Density of states near the Fermi level and Fermi velocity of crystals that contain silicon

We calculate the density of states near the Fermi level and Fermi velocity of 8 crystals that contain silicon with LAK, using VASP, and collect the results in the table below. We relax the crystal structures with LDA before these calculations. The formula gives the mean atomic mass, so no calculation enters it.

| crystal | structure | mean atomic mass (u) | DOS within 0.2 eV of the Fermi level (states/eV per atom) | mean Fermi velocity (×10⁵ m/s) |
|---|---|---|---|---|
| VSi | Cmmm | 40 | 0.611 | 4.96 |
| TiVSi2 | Pmmm | 39 | 0.593 | 4.21 |
| TaCoNiSi | P4mm | 82 | 0.521 | 2.65 |
| ZrTiSi2 | Pmmm | 49 | 0.441 | 5.26 |
| HfTiSi2 | Pmmm | 71 | 0.429 | 5.16 |
| ZrSi | Cmmm | 60 | 0.386 | 5.64 |
| HfSi | Cmmm | 103 | 0.378 | 6.02 |
| TaSi | Cmmm | 105 | 0.360 | 9.03 |

- As a rule, where the density of states near the Fermi level is higher, the Fermi velocity is lower.
- One departure is seen for VSi, whose density of states near the Fermi level of 0.611 states/eV per atom is higher than the 0.521 states/eV per atom of TaCoNiSi, while its Fermi velocity of 4.96 ×10⁵ m/s is higher than the 2.65 ×10⁵ m/s of TaCoNiSi.
- For density of states near the Fermi level, the values run between 0.360 states/eV per atom for TaSi and 0.611 states/eV per atom for VSi.